The table lists 11 crystals of space group Fm-3m with their volume per atom and density, calculated with PBE in VASP. Mean atomic masses are taken from the formulas, not from the calculations.

```
crystal  mean atomic mass (u)  volume per atom (Å³)  density (g/cm³)
K3Re                     75.9                 36.77              3.4
SiTe3                   102.7                 25.77              6.6
Li3Dy                    45.8                 22.85              3.3
CaTi3                    45.9                 20.54              3.7
ZrAs3                    79.0                 19.44              6.7
Pt                      195.1                 18.61             17.4
Li6Ru                    20.4                 16.45              2.1
Nb3Cr                    82.7                 16.45              8.3
ZrC3                     31.8                 10.22              5.2
Mn2SiO6                  26.0                  9.75              4.4
CuH3                     16.6                  5.35              5.2
```

Pt has the highest density (17.4 g/cm³) and Li6Ru the lowest density (2.1 g/cm³). As a rule, the density rises with the mean atomic mass in this table.

An exception is Li3Dy: its mean atomic mass is higher than that of CuH3 (45.8 u against 16.6 u), yet its density is lower (3.3 g/cm³ against 5.2 g/cm³). Li3Dy is less dense than CuH3 even though its atoms are heavier. The reason is the larger volume per atom of Li3Dy, 22.85 Å³, compared with 5.35 Å³ for CuH3. Density is mean atomic mass over volume per atom.